For 15 crystals that contain ruthenium, the table gives the formation energy, density and volume per atom as calculated with r2SCAN+SOC in the unnamed plane-wave code.

| crystal | structure | formation energy (eV/atom) | density (g/cm³) | volume per atom (Å³) |
|---|---|---|---|---|
| Pt3Ru2 | R-3m | 0.00 | 17.913 | 14.599 |
| TaRu3 | Cu3Au type | -0.20 | 13.847 | 14.515 |
| TiAgRuW | P4mm | 0.04 | 11.510 | 15.893 |
| AlRu5 | P-62m | -0.06 | 10.825 | 13.611 |
| ThLaRu6B4 | P6/mmm | -0.50 | 10.441 | 13.527 |
| InRuPb | Imma | 0.17 | 10.426 | 22.462 |
| In3Ru2Pb | Pmna | 0.01 | 9.659 | 21.599 |
| TaAl2Ru | I-4m2 | -0.39 | 9.240 | 15.095 |
| Ru2SiGe | P2_1 | -0.44 | 9.200 | 13.665 |
| TiAl2Ru3 | P4/mmm | -0.79 | 8.203 | 13.666 |
| Ga2Ru | P4/mmm | -0.35 | 7.964 | 16.716 |
| Al2Ru | Cmcm | -0.69 | 6.242 | 13.747 |
| Ti2AlRu | P3m1 | -0.27 | 5.903 | 15.737 |
| TiAl2Ru | F-43m | -0.64 | 5.887 | 14.307 |
| Ti3Al2RuN2 | P3m1 | -0.92 | 5.184 | 13.079 |

Crystals with a larger volume per atom tend to have a higher formation energy as well, though not without exception. The tendency does not hold for TaAl2Ru and AlRu5. Although TaAl2Ru has a larger volume per atom (15.095 Å³, compared with 13.611 Å³), its formation energy is lower: -0.39 eV/atom against -0.06 eV/atom. No crystal here exceeds InRuPb in volume per atom, and none falls below Ti3Al2RuN2.